Data set: crystals of two elements and their entropy at 298 K, effective hole mass and effective electron mass

The entropy at 298 K, effective hole mass and effective electron mass of 10 crystals of two elements are given below. These values come from calculations with PBEsol in VASP.

| crystal | structure | entropy at 298 K (J/(K·mol of atoms)) | hole mass (mₑ) | electron mass (mₑ) |
|---|---|---|---|---|
| Sr2Ge | Pnma | 44.9 | 0.2 | 0.2 |
| BeTe | zinc blende | 26.4 | 0.3 | 0.3 |
| Li3Sb | Fm-3m | 26.9 | 0.3 | 0.4 |
| Na2Te | antifluorite | 41.6 | 0.6 | 0.2 |
| RuSe2 | Pnnm | 27.3 | 0.7 | 0.5 |
| SiS2 | P4_12_12 | 24.9 | 0.7 | 0.6 |
| ZnO | rock salt | 24.1 | 0.8 | 0.2 |
| FeS2 | Pnnm | 16.9 | 0.8 | 1.4 |
| AlH3 | R-3c | 7.7 | 1.0 | 0.3 |
| GeO2 | P4_12_12 | 20.2 | 2.7 | 0.4 |

For Sr2Ge the entropy at 298 K is 44.9 J/(K·mol of atoms), the highest value in the table. For AlH3 it is 7.7 J/(K·mol of atoms), the lowest value. There is a general trend between the effective hole mass and the entropy at 298 K. It is not strict, but a larger effective hole mass mostly means a lower entropy at 298 K. An example against the trend is RuSe2 compared with BeTe. With 0.7 mₑ against 0.3 mₑ, RuSe2 has the larger effective hole mass. Its entropy at 298 K, however, is higher: 27.3 J/(K·mol of atoms) against 26.4 J/(K·mol of atoms).